For 14 crystals that contain yttrium I computed the Debye temperature and Poisson's ratio with PBEsol in GPAW. The table gives the results. The mean atomic mass requires no calculation beyond the formula itself.

| crystal | mean atomic mass (u) | elastic Debye temperature (K) | Poisson's ratio |
|---|---|---|---|
| YAlN2 (P3m1) | 35.98 | 441.23 | 0.360 |
| LaYNb2O8 (C2) | 45.13 | 452.91 | 0.315 |
| YNi3 (Cu3Au type) | 66.25 | 377.56 | 0.311 |
| NaYS2 (R-3m) | 44.00 | 365.89 | 0.232 |
| YTaSi2O8 (I-4m2) | 37.83 | 620.47 | 0.303 |
| LuYAgOs (F-43m) | 140.49 | 242.81 | 0.328 |
| Na2LiY3S6 (C2/m) | 42.67 | 369.94 | 0.235 |
| Y3ScNi4Bi4 (P-43m) | 115.20 | 299.66 | 0.247 |
| YCu (CsCl type) | 76.23 | 302.14 | 0.286 |
| Y2ScAlO6 (R-3) | 34.57 | 580.72 | 0.284 |
| YPb3 (Cu3Au type) | 177.63 | 122.99 | 0.395 |
| Cs2NaYCl6 (Fm-3m) | 59.04 | 202.08 | 0.269 |
| LiYS2 (R-3m) | 39.99 | 384.77 | 0.241 |
| YTaSiGeO8 (I-4) | 41.55 | 515.99 | 0.346 |

In this table I see no clear relation between the mean atomic mass and the Poisson's ratio. The mean Poisson's ratio is 0.236 for the 3 crystals that contain sulfur and 0.313 for the remaining ones.